# Table of maximum atomic spin moment and maximum gap near the Fermi level for point defects in crystals that contain silver

The following table holds calculated maximum atomic spin moment and maximum gap near the Fermi level for 11 point defects in crystals that contain silver. The calculations used PBEsol and were run in Quantum ESPRESSO 7.5.

| crystal | crystal structure | defect | max. spin moment of an atom (μB) | max. gap near the Fermi level (eV) |
|---|---|---|---|---|
| YAgO2 | P6_3/mmc | N-doped, cell of 32 atoms | 0.4 | 2.2 |
| CsRbAg4I6 | Amm2 | 16.7% Te | 0.3 | 1.5 |
| TlAgGeF6 | F-43m | V-doped, cell of 36 atoms | 0.8 | 1.5 |
| AgCSN | C2/c | Bi-doped, cell of 32 atoms | 0.1 | 1.5 |
| CsAgO | I4/mmm | 25% Pb | 0.0 | 1.2 |
| Rb2AgMoCl6 | Fm-3m | Rb vacancy, cell of 29 atoms | 1.8 | 1.0 |
| AgPS3 | C2/m | S-on-Ag antisite, cell of 30 atoms | 0.1 | 0.7 |
| Ag3AsS3 | R3c | Si-doped, cell of 28 atoms | 0.1 | 0.6 |
| CrAgS2 | R3m | Ag vacancy, cell of 27 atoms | 2.6 | 0.5 |
| CoAgO2 | R-3m | Ag vacancy, cell of 27 atoms | 0.1 | 0.3 |
| In2CuAgTe4 | I-4 | Ti-doped, cell of 32 atoms | 0.7 | 0.3 |

The maximum gap near the Fermi level does not follow the maximum atomic spin moment in any recognisable way within this table.